## Calculated density and formation energy of crystals of space group R3m

The table below lists the density and formation energy of 6 crystals of space group R3m, which we calculate with r2SCAN in VASP 6.6.1.

```json
[
  {"crystal": "SiGe5Sn4", "density (g/cm³)": 5.261, "formation energy (eV/atom)": 0.11},
  {"crystal": "Al2Ga5Sb3As4", "density (g/cm³)": 4.974, "formation energy (eV/atom)": -0.35},
  {"crystal": "CsGeI3", "density (g/cm³)": 4.413, "formation energy (eV/atom)": -1.08},
  {"crystal": "InBAs2", "density (g/cm³)": 5.498, "formation energy (eV/atom)": 0.16},
  {"crystal": "Ti2Si3C5", "density (g/cm³)": 3.495, "formation energy (eV/atom)": -0.29},
  {"crystal": "Ge2Sn3C3", "density (g/cm³)": 6.302, "formation energy (eV/atom)": 0.74}
]
```

The table places Ge2Sn3C3 at one end of the formation energy range, with 0.74 eV/atom, and CsGeI3 at the other, with -1.08 eV/atom. Most crystals that have a higher formation energy also show a higher density. One departure is seen for Ti2Si3C5, whose formation energy of -0.29 eV/atom is higher than the -0.35 eV/atom of Al2Ga5Sb3As4, while its density of 3.495 g/cm³ is lower than the 4.974 g/cm³ of Al2Ga5Sb3As4.